Crystals of the CdI2 type: Fermi velocity and density of states near the Fermi level

I ran LDA calculations in Quantum ESPRESSO for 9 crystals of the CdI2 type. The table gives their Fermi velocity and density of states near the Fermi level. I took structures that had already been relaxed with PBEsol. The mean atomic mass is not a result of the calculations. It follows from the formula.

\begin{tabular}{lrrr}
\hline
crystal & mean Fermi velocity (×10⁵ m/s) & DOS within 0.2 eV of the Fermi level (states/eV per atom) & mean atomic mass (u) \\
\hline
LiAu2 & 11.89 & 0.254 & 134 \\
CaSi2 & 6.40 & 0.198 & 32 \\
NiTe2 & 6.14 & 0.530 & 105 \\
Cr2C & 3.80 & 0.722 & 39 \\
Co2Ni & 3.36 & 0.946 & 59 \\
Co2Ir & 3.24 & 1.286 & 103 \\
MnCo2 & 2.84 & 1.563 & 58 \\
Fe2Ni & 2.43 & 1.416 & 57 \\
V2C & 2.21 & 0.563 & 38 \\
\hline
\end{tabular}

For Fermi velocity, LiAu2 is at the top with 11.89 ×10⁵ m/s. V2C is at the bottom with 2.21 ×10⁵ m/s. Crystals with a higher Fermi velocity mostly have a lower density of states near the Fermi level. It is a tendency, not a strict rule. Compare Co2Ir with V2C. Co2Ir has the higher Fermi velocity of the two, 3.24 ×10⁵ m/s against 2.21 ×10⁵ m/s. Its density of states near the Fermi level is still higher, 1.286 states/eV per atom against 0.563 states/eV per atom.